The following density and volume per atom of 16 elemental crystals come from calculations I ran in the unnamed code with PBE.

\begin{tabular}{lrrr}
\hline
crystal & structure & density (g/cm³) & volume per atom (Å³) \\
\hline
Ta & P3\_121 & 16.5 & 18.3 \\
Hf & I4/mmm & 13.1 & 22.6 \\
Cd & P-6m2 & 8.1 & 23.0 \\
Sb & P3\_121 & 6.7 & 30.1 \\
Zr & Pm-3n & 6.6 & 23.1 \\
Se & Pm-3n & 6.3 & 20.8 \\
Sb & Pmma & 6.3 & 32.1 \\
Ge & P6\_422 & 5.6 & 21.7 \\
V & Ia-3d & 5.5 & 15.5 \\
Zn & Imma & 4.4 & 24.6 \\
Ti & P4/mmm & 4.1 & 19.4 \\
P & Pmma & 3.5 & 14.6 \\
Sr & P2\_1/m & 2.6 & 55.6 \\
Si & Ccce & 2.6 & 18.2 \\
B & P4/mmm & 2.1 & 8.5 \\
Ca & P6\_3/mmc & 1.6 & 42.2 \\
\hline
\end{tabular}

The volume per atom ranges from 8.5 Å³ for B to 55.6 Å³ for Sr. Sorting by volume per atom does not bring the density into any clear order. For reference, density equals mean atomic mass divided by volume per atom. When the mass is given in u and the volume in Å³, the quotient times 1.6605 is the density in g/cm³. With volume per atom values of 18.3 Å³ and 18.2 Å³, Ta and Si are almost equal in this respect, yet their density differs clearly: 16.5 g/cm³ against 2.6 g/cm³.